Computed density of states near the Fermi level, Poisson's ratio and lattice parameter a for a set of crystals with the half-Heusler structure

The following table gives 7 crystals with the half-Heusler structure together with their density of states near the Fermi level, Poisson's ratio and lattice parameter a, as obtained from PBEsol calculations run in VASP. The mean atomic mass, by contrast, is not a result of the calculations. It can be found from the formula.

<table>
<tr><th>crystal</th><th>DOS within 0.2 eV of the Fermi level (states/eV per atom)</th><th>Poisson's ratio</th><th>mean atomic mass (u)</th><th>a (Å)</th></tr>
<tr><td>MgPdBi</td><td>0.38</td><td>0.344</td><td>113</td><td>6.43</td></tr>
<tr><td>AlCuAg</td><td>0.39</td><td>0.457</td><td>66</td><td>5.83</td></tr>
<tr><td>InNiSb</td><td>0.37</td><td>0.328</td><td>98</td><td>6.19</td></tr>
<tr><td>YCdPb</td><td>0.64</td><td>0.435</td><td>136</td><td>6.94</td></tr>
<tr><td>LuPtBi</td><td>0.07</td><td>0.313</td><td>193</td><td>6.58</td></tr>
<tr><td>MgCuSb</td><td>0.15</td><td>0.271</td><td>70</td><td>6.17</td></tr>
<tr><td>GaInPt</td><td>0.39</td><td>0.405</td><td>127</td><td>6.17</td></tr>
</table>

- Of all the crystals in the table, AlCuAg has the highest Poisson's ratio, at 0.457, and MgCuSb the lowest Poisson's ratio, at 0.271.
- A higher density of states near the Fermi level and a higher Poisson's ratio tend to go together in these crystals, even if not every crystal fits the pattern.
- One exception is worth pointing out: YCdPb has a higher density of states near the Fermi level than AlCuAg (0.64 states/eV per atom against 0.39 states/eV per atom), but its Poisson's ratio is lower, 0.435 compared with 0.457.